Copper-doped crystals: maximum gap near the Fermi level and substitution energy

The table lists the maximum gap near the Fermi level and substitution energy of 12 copper-doped crystals, all calculated with r2SCAN+rVV10 in the unnamed plane-wave code.

| crystal | crystal structure | defect | max. gap near the Fermi level (eV) | substitution energy (eV) |
|---|---|---|---|---|
| MoSe2 | P6_3/mmc | Cu-doped, cell of 24 atoms | 0.358 | 4.569 |
| NaCdSb | Pnma | Cu-doped, cell of 24 atoms | 0.422 | 0.832 |
| InSe | R3m | Cu-doped, cell of 28 atoms | 0.710 | 3.596 |
| La2MgMnO6 | R-3 | Cu-doped, cell of 40 atoms | 0.818 | 4.998 |
| GeSe | Pnma | Cu-doped, cell of 32 atoms | 1.009 | 0.653 |
| Hf3N4 | I-43d | Cu-doped, cell of 28 atoms | 1.045 | 7.975 |
| MgGeAs2 | I-42d | Cu-doped, cell of 40 atoms | 1.077 | 2.251 |
| SiC | P3m1 | Cu-doped, cell of 70 atoms | 1.179 | 5.300 |
| TiZnO3 | R3c | Cu-doped, cell of 40 atoms | 1.318 | 2.179 |
| SrTiO3 | I4/mcm | Cu-doped, cell of 40 atoms | 1.504 | 10.106 |
| AlAgO2 | P6_3/mmc | Cu-doped, cell of 32 atoms | 1.641 | −0.199 |
| HfSiO4 | I4_1/amd | Cu-doped, cell of 48 atoms | 4.725 | 13.799 |

Knowing the substitution energy of a crystal in this table tells us little about its maximum gap near the Fermi level.